For each of 13 films that contain platinum, the file records the density of states near the Fermi level and maximum atomic spin moment as calculated with PBE using FLEUR MaX-R8.1. All structures were relaxed with PBEsol in an earlier step, and were not relaxed again for these calculations.

```
crystal,crystal structure,film,DOS within 0.2 eV of the Fermi level (states/eV per atom),max. spin moment of an atom (μB)
MnPt3(111),Cu3Au type,4.5 Å,1.10,3.97
CrPtTe2(11-20),P-3m1,8.4 Å,0.71,3.07
Fe2PdPt(110),Pmmm,4.3 Å,0.92,3.00
Fe2Ni3Pt3(111),–,"8 Å, Pt at the surface",0.75,2.91
Fe3Pt(111),Cu3Au type,4.2 Å,1.23,2.83
Fe3Ni2Pt3(111),–,"8 Å, Pt at the surface",0.83,2.73
Fe3Pt3Ge2(111),–,"8 Å, Pt at the surface",0.65,2.30
VPt3(100),I4/mmm,7.7 Å,1.12,1.05
NiPdPt(0001),–,"13 Å, Pd at the surface",1.49,0.96
NiPt2(0001),–,"13 Å, Pt at the surface",1.38,0.95
NiPt(11-20),R-3m,8.0 Å,1.63,0.91
Ni2Pt(001),–,"12 Å, Ni at the surface",1.63,0.81
Ni3Pt(111),Cu3Au type,8.3 Å,1.59,0.78
```

On the whole, density of states near the Fermi level and maximum atomic spin moment move in opposite directions: where the density of states near the Fermi level is higher, the maximum atomic spin moment tends to be smaller. MnPt3(111) and Fe3Pt3Ge2(111) go against this tendency. The density of states near the Fermi level of MnPt3(111) is higher (1.10 states/eV per atom compared with 0.65 states/eV per atom), but its maximum atomic spin moment, at 3.97 μB, is larger than the 2.30 μB of Fe3Pt3Ge2(111). Splitting the table, the 5 crystals that contain iron average 0.88 states/eV per atom in density of states near the Fermi level, and the remainder 1.33 states/eV per atom. Although their density of states near the Fermi level is almost identical, 1.10 states/eV per atom for MnPt3(111) and 1.12 states/eV per atom for VPt3(100), the two differ markedly in maximum atomic spin moment: 3.97 μB against 1.05 μB.